# Calculated electronic permittivity and elastic constant C44 of crystals that contain germanium

For 10 crystals that contain germanium, the table gives the electronic permittivity and elastic constant C44 obtained from PBEsol calculations in VASP 6.6.1. It remains open from calculations of this kind whether all these crystals can be made, since some exist only on paper.

```
crystal            electronic relative permittivity  C44 (GPa)
ScNbGe2O8 (I-4m2)                             5.060         85
Mg2GeO4 (I-42d)                               3.034         60
Mg2GeO4 (P-3m1)                               3.165         64
SiGe5N8 (R-3m)                                6.559        156
Si3GeSn2N8 (R3m)                              6.636        139
KNaGeF6 (F-43m)                               1.903         15
ZnCdSiGeO6 (R3)                               4.261         28
MgZnGeSnO6 (R3)                               4.165         58
GeSnS4 (I-4)                                  6.007         19
Ge2SiN4 (spinel)                              6.316        252
```

Taken over the whole table, a higher electronic permittivity is mostly found together with a higher elastic constant C44. Compare Mg2GeO4 (P-3m1) and GeSnS4. Although the elastic constant C44 of Mg2GeO4 (P-3m1) is higher (64 GPa against 19 GPa), its electronic permittivity (3.165) is lower than the 6.007 of GeSnS4. The 3 crystals that contain nitrogen have a mean electronic permittivity of 6.504, the others one of 3.942.